A look at volume per atom and density in crystals of space group Amm2 that contain oxygen

For 9 crystals of space group Amm2 that contain oxygen, we calculated the volume per atom and density. The calculations used PET-MAD-S 1.6 and were carried out in UPET. No calculation was needed for the mean atomic mass. The chemical formula fixes it.

\begin{tabular}{lrrr}
\hline
crystal & volume per atom (Å³) & density (g/cm³) & mean atomic mass (u) \\
\hline
CaTiO3 & 11.59 & 3.895 & 27.2 \\
LiNbO3 & 12.43 & 3.950 & 29.6 \\
MgZn3O4 & 12.32 & 4.794 & 35.6 \\
Ta3VO10 & 16.26 & 5.498 & 53.8 \\
WMoO6 & 14.13 & 5.522 & 47.0 \\
Ba2ZrTiO6 & 14.06 & 6.019 & 51.0 \\
CuAgO4 & 10.59 & 6.152 & 39.2 \\
Sr2HfTiO6 & 13.13 & 6.293 & 49.8 \\
Ba2ScTaO6 & 14.07 & 7.040 & 59.7 \\
\hline
\end{tabular}

The volume per atom is largest for Ta3VO10 (16.26 Å³) and smallest for CuAgO4 (10.59 Å³). Crystals with a higher mean atomic mass tend to have a larger volume per atom as well. Ba2ZrTiO6 and WMoO6 go against this tendency. Ba2ZrTiO6 has the higher mean atomic mass, 51.0 u against 47.0 u. Yet its volume per atom is smaller, 14.06 Å³ against 14.13 Å³.